# Table of band gap, density of states near the Fermi level, work function and mean nearest-neighbour distance: films with (11-20) faces

The table below gives the band gap, density of states near the Fermi level, work function and mean nearest-neighbour distance of 8 films with (11-20) faces. All values were calculated with PBEsol in VASP.

| crystal | crystal structure | film | band gap (eV) | DOS within 0.2 eV of the Fermi level (states/eV per atom) | work function (eV) | mean nearest-neighbour distance (Å) |
|---|---|---|---|---|---|---|
| Zr5Be3Ga2B5(11-20) | – | 8 Å, Ga at the surface | 0.000 | 0.50 | 4.495 | 2.11 |
| RuMoN2(11-20) | P6_3/mmc | 7.1 Å | 0.000 | 0.58 | 4.647 | 2.04 |
| NiPtRu2(11-20) | P3m1 | 8.1 Å | 0.000 | 1.54 | 4.837 | 2.49 |
| TiTaC2(11-20) | R-3m | 7.7 Å | 0.000 | 0.35 | 4.000 | 2.11 |
| FeCoNi(11-20) | P3m1 | 3.7 Å | 0.000 | 1.34 | 4.457 | 2.33 |
| TiTaAlSi(11-20) | – | 7 Å, Al at the surface | 0.000 | 0.92 | 3.729 | 2.51 |
| LuMg(11-20) | WC type | 9.8 Å | 0.000 | 1.38 | 3.307 | 3.21 |
| CaSi2(11-20) | CdI2 type | 11.6 Å | 0.000 | 0.22 | 3.993 | 2.60 |

The mean nearest-neighbour distance ranges from 2.04 Å for RuMoN2(11-20) to 3.21 Å for LuMg(11-20). If one sorts the crystals by work function, the mean nearest-neighbour distance mostly moves the other way: a larger work function tends to come with a smaller mean nearest-neighbour distance. Compare NiPtRu2(11-20) with TiTaC2(11-20). The work function of NiPtRu2(11-20) is larger (4.837 eV against 4.000 eV), while its mean nearest-neighbour distance is larger (2.49 Å against 2.11 Å), contrary to the tendency. Two crystals of nearly equal work function, TiTaC2(11-20) at 4.000 eV and CaSi2(11-20) at 3.993 eV, have a clearly different mean nearest-neighbour distance, namely 2.11 Å and 2.60 Å.